**Table of elastic constant C13 and elastic constant C11 for crystals that contain magnesium**

Using MACE with MACE-MPA-0, I obtained the elastic constant C13 and elastic constant C11 of 13 crystals that contain magnesium, listed in the table below.

| crystal | structure | C13 (GPa) | C11 (GPa) |
|---|---|---|---|
| Mg3Zn2O5 | R-3m | 86 | 292 |
| Mg2Cu3O5 | R3m | 85 | 177 |
| Mg2NiAu | P4/mmm | 77 | 136 |
| Mg4HgO5 | R-3m | 74 | 262 |
| MgAlAu2 | P6_3/mmc | 72 | 161 |
| MgF2 | rutile | 53 | 121 |
| MgSeO | R3 | 44 | 65 |
| Mg6CuS7 | R-3m | 43 | 91 |
| MgHgSn2As4 | I-4 | 40 | 60 |
| Mg4Ta2Se9 | P-3c1 | 32 | 80 |
| Mg3PbS4 | R3m | 30 | 56 |
| MgHgTeSe | R3m | 23 | 62 |
| MgAlGaSe4 | R3m | 19 | 68 |

Mg3Zn2O5 has the highest elastic constant C13 in the table, at 86 GPa, while the lowest elastic constant C13, 19 GPa, belongs to MgAlGaSe4. Crystals with a higher elastic constant C11 tend to have a higher elastic constant C13 as well, although the trend is not without exceptions. This does not hold for MgAlGaSe4 and MgHgSn2As4. Although the elastic constant C11 of MgAlGaSe4 is higher (68 GPa compared with 60 GPa), its elastic constant C13 of 19 GPa is lower than the 40 GPa of MgHgSn2As4.